Volume per atom, lattice parameter c and density of states near the Fermi level of crystals of space group I4mm that contain germanium

Calculations with rev-vdW-DF2, run in CP2K 2026.2, gave the volume per atom, lattice parameter c and density of states near the Fermi level of 6 crystals of space group I4mm that contain germanium, which are listed in the table.

| crystal | volume per atom (Å³) | c (Å) | DOS within 0.2 eV of the Fermi level (states/eV per atom) |
|---|---|---|---|
| SrPtGe3 | 21.519 | 10.2306 | 0.34 |
| LaIrGe3 | 20.701 | 10.2069 | 0.29 |
| LaRhGe3 | 20.600 | 10.1901 | 0.33 |
| MoSiGe | 14.622 | 8.1232 | 0.15 |
| WSiGe | 14.624 | 8.1024 | 0.19 |
| VSiGe | 13.973 | 8.0839 | 0.44 |

On the whole, the lattice parameter c was larger where the volume per atom was larger, although the tendency was not strict. The tendency did not hold for WSiGe and MoSiGe. Although the volume per atom of WSiGe was larger (14.624 Å³, compared with 14.622 Å³), its lattice parameter c came out smaller (8.1024 Å, compared with 8.1232 Å). The largest volume per atom in the table was found for SrPtGe3 (21.519 Å³), the smallest volume per atom for VSiGe (13.973 Å³). We compared the 3 crystals that contain silicon with the rest: their mean volume per atom was 14.406 Å³, compared with 20.940 Å³ for the others.